**The shear modulus and Poisson's ratio of crystals that contain germanium**

The table below lists the calculated shear modulus and Poisson's ratio of 9 crystals that contain germanium. All values were obtained with PET-OMat-S in UPET 0.3.1.

| crystal | structure | shear modulus (GPa) | Poisson's ratio |
|---|---|---|---|
| Ni4Si3Ge | R3 | 34.97 | 0.40 |
| Pd2GePb | Pmn2_1 | 26.97 | 0.37 |
| CoPdSiGe | P4mm | 50.20 | 0.35 |
| GaIr2Ge | P2_1/c | 62.19 | 0.34 |
| GePb2C | P3m1 | 13.77 | 0.36 |
| Hf2V2SiGe | P4mm | 62.37 | 0.33 |
| GeO2 | Pbcn | 122.94 | 0.26 |
| HfZn4Si2GeN8 | P1 | 85.33 | 0.28 |
| ZnGeAs2 | I-42d | 37.75 | 0.23 |

The table points to an inverse tendency: the Poisson's ratio mostly declines as the shear modulus grows. The tendency does not hold everywhere. For Hf2V2SiGe, the shear modulus is 62.37 GPa, above the 37.75 GPa of ZnGeAs2, but the Poisson's ratio of Hf2V2SiGe, 0.33, is higher than that of ZnGeAs2, 0.23. The highest Poisson's ratio in the table belongs to Ni4Si3Ge (0.40), the lowest to ZnGeAs2 (0.23).